Here are the change in volume per atom, maximum gap near the Fermi level and distance to the site's neighbours of 16 point defects in crystals that contain tellurium, as obtained from PBEsol calculations with the unnamed plane-wave code.

| crystal | crystal structure | defect | change in volume (%) | max. gap near the Fermi level (eV) | mean distance to neighbours (Å) |
|---|---|---|---|---|---|
| Zn2CdHgTe2Se2 | Pm | 25% Sb | 1.41 | 0.236 | 2.9451 |
| Mg2InAgTe4 | I-42m | Sc-doped, cell of 40 atoms | −0.07 | 1.264 | 2.7718 |
| Zn3Cd3TeSe5 | P3m1 | I-doped, cell of 36 atoms | 3.06 | 0.345 | 2.9289 |
| TaCu3Te4 | P-43m | Bi-doped, cell of 32 atoms | −0.11 | 0.797 | 2.6915 |
| MgTe | R3m | P-doped, cell of 24 atoms | −2.52 | 2.298 | 2.5030 |
| BaTe | rock salt | Bi-doped, cell of 32 atoms | 0.33 | 0.987 | 3.5110 |
| ZnCd3HgTe5 | Cm | In-doped, cell of 30 atoms | 1.23 | 0.259 | 2.8538 |
| Zn5CdTe3Se3 | P3m1 | Bi-doped, cell of 36 atoms | 1.26 | 0.260 | 2.6391 |
| Pb7Te2S5 | C2/m | Li-doped, cell of 28 atoms | −2.20 | 0.269 | 2.9335 |
| HgTe | P3_221 | 8.33% Sb, +2.25% biaxial strain in the (0001) plane | −0.61 | 0.269 | 2.7107 |
| CdTe | zinc blende | Sr-doped, cell of 32 atoms | 2.48 | 0.739 | 3.1317 |
| Zn3Cd2Te2S3 | R3m | Cl-doped, cell of 40 atoms | −0.05 | 0.275 | 2.6597 |
| Mg2Zn2Hg3Te7 | Cm | 7.14% Sb | −0.33 | 0.322 | 2.6990 |
| ZnTe | P6_422 | 16.7% Hg | 3.25 | 0.526 | 2.9311 |
| RuTeSe | Pmn2_1 | As-doped, cell of 24 atoms | −0.13 | 0.226 | 2.5248 |
| AlAgTe2 | I-42d | P-doped, cell of 32 atoms | −2.32 | 1.132 | 2.3682 |

There is no clear trend between the maximum gap near the Fermi level and the change in volume per atom here.